# Density of states near the Fermi level and maximum atomic spin moment for a set of point defects in crystals that contain cobalt

The table below gives density of states near the Fermi level and maximum atomic spin moment for 12 point defects in crystals that contain cobalt, calculated with PBEsol using GPAW.

| crystal | crystal structure | defect | DOS within 0.4 eV of the Fermi level (states/eV per atom) | max. spin moment of an atom (μB) |
|---|---|---|---|---|
| MnCo2Si | Heusler | Al-doped, cell of 32 atoms | 0.391 | 2.816 |
| Fe7Co | I4/mmm | Co vacancy, −2.4% biaxial strain in the (001) plane, cell of 31 atoms | 0.945 | 2.334 |
| Co23B6 | Fm-3m | B-on-Co antisite (next to 3 B), cell of 29 atoms | 1.070 | 1.969 |
| Co2Ir | P-3m1 | 25% Ni, −0.8% biaxial strain in the (0001) plane | 1.107 | 1.743 |
| Co2Pd | CdI2 type | 12.5% Ga, −1% biaxial strain in the (0001) plane | 1.079 | 1.703 |
| Co | fcc | Sc-doped, cell of 27 atoms | 1.149 | 1.609 |
| CoCu | R-3m | 25% Al | 0.825 | 1.261 |
| YCo2 | cubic Laves | 25% Sr | 1.241 | 1.178 |
| BaYCo2O5 | P4/mmm | Ba vacancy, cell of 35 atoms | 0.706 | 0.977 |
| TiTa2NbCo8 | P3m1 | 4.17% Al | 1.371 | 0.669 |
| Co2NiRuSi8 | I4/mmm | Co-on-Si antisite, cell of 24 atoms | 0.427 | 0.386 |
| Al4CoNi3 | P4/mmm | 8.33% Pt, +1.5% biaxial strain in the (001) plane | 0.532 | 0.296 |

Within this set, there is no clear link between maximum atomic spin moment and density of states near the Fermi level. The largest maximum atomic spin moment here is that of Al-doped MnCo2Si, 2.816 μB, and the smallest is that of Al4CoNi3 with 8.33% Pt, 0.296 μB.